Calculated minimum direct gaps for crystals of space group P-1

For 10 crystals of space group P-1 we calculated the minimum direct gaps with GLLB-SC in GPAW 26.7.0, and the table collects the results. One thing to keep in mind is that the structures were relaxed with r2SCAN+D3(BJ) before these calculations were done. The mean atomic mass is just the formula's atomic masses averaged, so it is not an output of the calculations.

```
crystal    mean atomic mass (u)  minimum direct gap (eV)
Zr3Se2S4                  62.21                      2.0
C4S3Cl4                   26.00                      3.4
PCl2                      33.96                      4.0
NbS2Br2                   63.37                      2.6
Sn3Se2S4                  71.37                      2.2
PBr2                      63.59                      3.4
H7C14N2Cl                  9.94                      0.2
Sn3Se4S2                  81.79                      1.8
Ge3Se2S4                  56.01                      1.0
Hf3Se2S4                  91.29                      2.3
```

The mean atomic mass and the minimum direct gap seem unrelated for these crystals, at least in any way the table makes clear. The minimum direct gap is largest for PCl2 (4.0 eV) and smallest for H7C14N2Cl (0.2 eV).